### Computed elastic constant C12, density and mean nearest-neighbour distance across crystals of space group P4/mmm that contain cadmium

For 6 crystals of space group P4/mmm that contain cadmium, the table gives elastic constant C12, density and mean nearest-neighbour distance. The values come from PBEsol calculations that I run in SIESTA. I include the mean atomic mass for comparison, but it comes straight from the formula, not from the calculations.

\begin{tabular}{lrrrr}
\hline
crystal & mean atomic mass (u) & C12 (GPa) & density (g/cm³) & mean nearest-neighbour distance (Å) \\
\hline
Sr5AlCd4 & 91 & 33.4 & 5.052 & 3.3868 \\
Mg2ZnCdO4 & 36 & 107.9 & 5.625 & 2.2046 \\
Cd2SeS & 84 & 68.2 & 6.595 & 2.7641 \\
Cd2TeS & 96 & 63.1 & 6.722 & 2.8736 \\
ZnCdSn2O4 & 60 & 88.2 & 7.134 & 2.3881 \\
CdCoO2 & 51 & 182.1 & 7.437 & 2.2316 \\
\hline
\end{tabular}

The elastic constant C12 ranges from 33.4 GPa for Sr5AlCd4 up to 182.1 GPa for CdCoO2. The mean nearest-neighbour distance and the elastic constant C12 mostly run against each other. A larger mean nearest-neighbour distance usually comes with a lower elastic constant C12. CdCoO2 and Mg2ZnCdO4 go against this: CdCoO2 has the larger mean nearest-neighbour distance (2.2316 Å against 2.2046 Å), yet its elastic constant C12 is higher, 182.1 GPa against 107.9 GPa.